The following band gap, surface energy and mean nearest-neighbour distance of 12 films that contain arsenic come from calculations I ran in the unnamed code with PBEsol.

| crystal | crystal structure | film | band gap (eV) | surface energy (J/m²) | mean nearest-neighbour distance (Å) |
|---|---|---|---|---|---|
| Ta5As4(110) | I4/m | 6.9 Å | 0.000 | 1.154 | 2.62 |
| In5As3P2(11-20) | R3m | 6.4 Å | 0.442 | 0.629 | 2.57 |
| Ca4As2O(100) | I4/mmm | 4.5 Å | 1.061 | 0.766 | 2.54 |
| Nb2As3P(010) | Cm | 6.7 Å | 0.000 | 1.817 | 2.51 |
| Nb4As3P(010) | Cm | 5.1 Å | 0.000 | 2.652 | 2.49 |
| AlGaIn2As4(010) | Cm | 8.3 Å | 1.041 | 0.609 | 2.49 |
| TiAs(11-20) | P6_3/mmc | 9.0 Å | 0.000 | 1.644 | 2.47 |
| LaMnAs(100) | P4/nmm | 4.0 Å | 0.000 | 1.182 | 2.41 |
| ZnSnAsP(010) | Cc | 4.1 Å | 0.924 | 0.600 | 2.38 |
| Ga2AsP(110) | I-42d | 5.9 Å | 0.209 | 0.836 | 2.37 |
| MgBe2As2(11-20) | P-3m1 | 7.5 Å | 1.062 | 0.805 | 2.32 |
| CoAs2O6(10-11) | P-31m | 9.1 Å | 0.316 | 0.898 | 1.82 |

For these crystals, band gap and mean nearest-neighbour distance appear unrelated. At the top end of mean nearest-neighbour distance is Ta5As4(110) with 2.62 Å. At the bottom end is CoAs2O6(10-11) with 1.82 Å.